### Band gaps for a set of crystals that contain lead

The values of band gaps in this table are calculated, not measured. They come from LDA (VWN) runs in FLEUR for 9 crystals that contain lead. rev-vdW-DF2 was used for the preceding structure relaxation. The mean atomic mass is not a calculated result. It follows from the formula.

```
crystal           band gap (eV)  mean atomic mass (u)
BePbSeS (P3m1)            0.351                    82
ZnPbS2 (R3m)              0.637                    84
Ge3PbSe3S (Pm)            0.555                    87
CdPbSe2 (P4mm)            0.000                   119
PbBr2 (Pnma)              2.277                   122
Pb2SeS (Pmn2_1)           0.242                   131
PbSe (I4/mmm)             0.258                   143
PbSe (CsCl type)          0.000                   143
SnPb3I8 (P3m1)            1.850                   146
```

No clear link between mean atomic mass and band gap appears here.